**Density and mean nearest-neighbour distance for a set of crystals of two elements**

Calculations with PET-MAD-S 1.6 in UPET 0.3.1 provided the density and mean nearest-neighbour distance of 11 crystals of two elements, which are summarized in the table below. Unlike the other columns, the mean atomic mass is taken from the formula and not from the calculations.

| crystal | mean atomic mass (u) | density (g/cm³) | mean nearest-neighbour distance (Å) |
|---|---|---|---|
| InPb (R-3m) | 161.0 | 9.273 | 3.424 |
| TaTe4 (P4/mcc) | 138.3 | 7.580 | 2.895 |
| Ti3Bi (P6_3/mmc) | 88.1 | 7.843 | 2.859 |
| GaAs (P4/mmm) | 72.3 | 6.080 | 2.697 |
| LiAg (WC type) | 57.4 | 5.947 | 2.784 |
| RuSi2 (fluorite) | 52.4 | 5.864 | 2.436 |
| BeSe (zinc blende) | 44.0 | 4.243 | 2.236 |
| GeO2 (Pbca) | 34.9 | 5.988 | 1.867 |
| Al5Cu (P-3m1) | 33.1 | 3.620 | 2.694 |
| NaCl (NiAs type) | 29.2 | 2.155 | 2.831 |
| Na2H3 (R-3c) | 9.8 | 1.251 | 2.206 |

The largest mean nearest-neighbour distance in the table belongs to InPb, at 3.424 Å, and the smallest to GeO2, at 1.867 Å. There is a general tendency for the mean atomic mass to be higher in crystals whose mean nearest-neighbour distance is larger. Against this trend, NaCl has a larger mean nearest-neighbour distance than RuSi2 (2.831 Å versus 2.436 Å), and still the mean atomic mass of NaCl is lower: 29.2 u against 52.4 u.